Listed: work function, density of states near the Fermi level and surface energy of 18 films with (10-10) faces, computed with PBEsol in SIESTA.

\begin{tabular}{lrrrrr}
\hline
crystal & crystal structure & film & work function (eV) & DOS within 0.2 eV of the Fermi level (states/eV per atom) & surface energy (J/m²) \\
\hline
ZrHf2C3(10-10) & P-3m1 & 11.3 Å & 3.6 & 0.469 & 4.299 \\
Ru(10-10) & hcp & 4.7 Å & 4.8 & 1.357 & 3.396 \\
Ti2CO(10-10) & R-3m & 5.2 Å & 3.8 & 0.588 & 3.290 \\
Nb2AlC(10-10) & P6\_3/mmc & 10.7 Å & 3.7 & 0.579 & 3.209 \\
ZrReSi(10-10) & P-62m & 18.0 Å & 3.8 & 0.446 & 3.115 \\
SiC(10-10) & NiAs type & 4.9 Å & 5.8 & 0.182 & 3.082 \\
Zr2HfN3(10-10) & P-3m1 & 5.5 Å & 3.4 & 0.476 & 2.982 \\
NbN(10-10) & NiAs type & 10.3 Å & 3.1 & 0.504 & 2.740 \\
Nb2CN(10-10) & P-3m1 & 5.2 Å & 3.2 & 0.431 & 2.672 \\
NiPdSi(10-10) & P-62m & 21.1 Å & 4.7 & 0.270 & 2.240 \\
ScAuGe(10-10) & P6\_3mc & 14.9 Å & 4.7 & 0.402 & 1.771 \\
CoCuSn2(10-10) & P-3m1 & 10.3 Å & 4.2 & 0.758 & 1.406 \\
CoPdSn2(10-10) & P-3m1 & 6.8 Å & 4.1 & 0.698 & 1.355 \\
RhPb(10-10) & P6/mmm & 11.4 Å & 3.9 & 0.639 & 1.310 \\
CrAg2O2(10-10) & P-3m1 & 5.0 Å & 4.5 & 0.261 & 1.278 \\
MnBi(10-10) & NiAs type & 11.0 Å & 4.3 & 0.525 & 0.927 \\
PtBi(10-10) & NiAs type & 3.8 Å & 4.6 & 0.976 & 0.838 \\
NiTe2(10-10) & CdI2 type & 9.9 Å & 4.7 & 0.523 & 0.758 \\
\hline
\end{tabular}

Ru(10-10) has the highest density of states near the Fermi level in the table, at 1.357 states/eV per atom. SiC(10-10) has the lowest, at 0.182 states/eV per atom. No clear relation between the surface energy and the density of states near the Fermi level is seen in this table. Averaged over the 3 crystals that contain silicon, the density of states near the Fermi level is 0.299 states/eV per atom. Over the remaining crystals it is 0.612 states/eV per atom.